# Computed transverse speed of sound and formation energy for crystals of space group P3m1

In GPAW 26.7.0, with PBEsol, the transverse speed of sound and formation energy were calculated for 15 crystals of space group P3m1, and the table reports the results.

| crystal | transverse speed of sound (km/s) | formation energy (eV/atom) |
|---|---|---|
| Si3PbC4 | 4.7 | 0.3619 |
| SiGe | 3.8 | 0.0250 |
| AlGeP | 3.7 | -0.3264 |
| LiCrPBr | 2.7 | -0.6397 |
| TaWN | 2.5 | -0.4605 |
| AlIn2As3 | 2.4 | -0.2597 |
| LuZnAgP2 | 2.4 | -0.6548 |
| Ge2SnSe2S | 2.4 | -0.3196 |
| Ge2SnTe3 | 2.2 | -0.1537 |
| In3SbAsP | 2.1 | -0.1321 |
| Ga2BiAs | 2.0 | -0.0651 |
| Cd2HgSeS2 | 1.6 | -0.4705 |
| Cd2TeS | 1.6 | -0.4613 |
| Cd3Hg3Se5S | 1.5 | -0.3972 |
| CdHg2Te2S | 1.4 | -0.2427 |

Across this set, the transverse speed of sound does not follow the formation energy in any clear way. Of all entries, Si3PbC4 shows the highest transverse speed of sound and CdHg2Te2S the lowest, with 4.7 km/s and 1.4 km/s respectively.

These results do not show whether each crystal can be made. Some are known only on paper.